## Calculated minimum optical phonon frequency and lattice thermal conductivity at 300 K of crystals of space group Pnnm

This table covers 10 crystals of space group Pnnm. For each crystal it gives the minimum optical phonon frequency and lattice thermal conductivity at 300 K. The values come from calculations with PBEsol in VASP 6.6.1.

```
crystal  min. optical phonon at Γ (cm⁻¹)  lattice thermal conductivity at 300 K (W/(m K))
OsSb2                              92.90                                             24.9
RuP2                              191.30                                             45.5
FeAs2                             128.45                                             38.0
RuSe2                             125.73                                             34.6
RuAs2                             128.62                                             35.6
FeSe2                             149.41                                             29.9
OsAs2                             129.59                                             31.1
OsSe2                             108.89                                             33.3
OsP2                              155.50                                             44.0
FeP2                              208.34                                             78.6
```

No crystal in the table has a minimum optical phonon frequency above that of FeP2, which is 208.34 cm⁻¹. No crystal has one below that of OsSb2, which is 92.90 cm⁻¹. The minimum optical phonon frequency and the lattice thermal conductivity at 300 K tend to rise together. There may be exceptions. Not every pair follows the trend. For FeSe2, the minimum optical phonon frequency is 149.41 cm⁻¹ and the lattice thermal conductivity at 300 K is 29.9 W/(m K). For FeAs2, they are 128.45 cm⁻¹ and 38.0 W/(m K). So FeSe2 has the higher minimum optical phonon frequency but the lower lattice thermal conductivity at 300 K. Compare OsAs2 with RuSe2. The minimum optical phonon frequency is 129.59 cm⁻¹ for OsAs2 and 125.73 cm⁻¹ for RuSe2. OsAs2 thus has the higher minimum optical phonon frequency. Its lattice thermal conductivity at 300 K is nevertheless lower, with 31.1 W/(m K) versus 34.6 W/(m K). This is another exception. 3 crystals in the table contain phosphorus. Their mean minimum optical phonon frequency is 185.05 cm⁻¹. The mean for the others is 123.37 cm⁻¹. In OsP2 155.50 cm⁻¹, OsAs2 129.59 cm⁻¹, OsSb2 92.90 cm⁻¹, one element moves down its group. The minimum optical phonon frequency decreases every time.